In the table that follows, 6 crystals with the bcc structure are listed together with their elastic constant C44, lattice parameter a and elastic constant C11. These values were not measured but calculated, with PBEsol in ABINIT.

| crystal | C44 (GPa) | a (Å) | C11 (GPa) |
|---|---|---|---|
| W | 151.7 | 3.157 | 548 |
| Cu | 120.2 | 2.830 | 162 |
| Ta | 77.1 | 3.283 | 289 |
| In | 11.6 | 3.727 | 43 |
| Li | 11.0 | 3.439 | 15 |
| K | 2.9 | 5.217 | 4 |

The lattice parameter a and the elastic constant C44 largely ran against each other: a larger lattice parameter a usually came with a lower elastic constant C44. An exception was found in W and Cu. Although the lattice parameter a was larger for W (3.157 Å) than for Cu (2.830 Å), the elastic constant C44 of W was higher: 151.7 GPa against 120.2 GPa. The values of the lattice parameter a spanned the range between Cu, with 2.830 Å, and K, with 5.217 Å.